The effective hole mass and band gap in this table come from MS2 calculations in GPAW and cover 9 crystals that contain oxygen. The crystal structures were relaxed with PBE before these calculations. The mean atomic mass needs no calculation and follows directly from each formula.

```
crystal     structure  mean atomic mass (u)  hole mass (mₑ)  band gap (eV)
ZrHfSiGeO8      I-4m2                 41.54             2.8           4.99
ZrHfGe2O8       I-4m2                 45.25             2.4           4.46
LiAlSiGeO6         C2                 23.06             2.2           4.44
Si3SnO8          Immm                 27.58             1.4           3.77
NaLiTaNbO6         R3                 39.98             3.0           3.48
Sr3CaPtO6        R-3c                 54.00             1.8           2.71
In2Ge2O7        Fd-3m                 44.26             1.8           1.28
Ba2TiPbO6        Amm2                 62.57             0.6           0.76
InCu7O4          C2/m                 51.97             1.4           0.48
```

Effective hole mass ranges from 0.6 mₑ for Ba2TiPbO6 up to 3.0 mₑ for NaLiTaNbO6. Sorting by band gap puts the crystals roughly, but not exactly, in order of rising effective hole mass. One exception is ZrHfGe2O8: its band gap is larger than that of NaLiTaNbO6 (4.46 eV against 3.48 eV), yet its effective hole mass is smaller (2.4 mₑ against 3.0 mₑ). A further case is Si3SnO8 compared with Sr3CaPtO6. Its band gap is larger (3.77 eV versus 2.71 eV), and still the effective hole mass comes out smaller for Si3SnO8, at 1.4 mₑ against 1.8 mₑ for Sr3CaPtO6. Mean effective hole mass: 2.3 mₑ for the 4 crystals that contain germanium, 1.6 mₑ for all others.